Calculations with r2SCAN in the unnamed plane-wave code give the mean nearest-neighbour distance and density listed below for 10 crystals that contain calcium.

```
crystal       structure  mean nearest-neighbour distance (Å)  density (g/cm³)
Ca2LiMg2B3N6       Fmmm                                 1.70            2.646
Ca3CdCu2O6         P2/m                                 2.05            5.053
SrCaHf2O6          Amm2                                 2.12            6.933
BaCaSn2O6          Amm2                                 2.15            6.238
Ca3TaO4           Pm-3m                                 2.32            6.041
Ca2Pd3Ge           R-3m                                 2.74            6.993
Ca3Ag3AsP2        P-62m                                 2.78            5.254
CaZn2Sb2          P-3m1                                 2.79            5.398
Ca2Cd3As3          P4mm                                 2.92            5.720
CaLa2Se4          I-42d                                 3.00            5.658
```

Within this table, the density and the mean nearest-neighbour distance appear to be unrelated.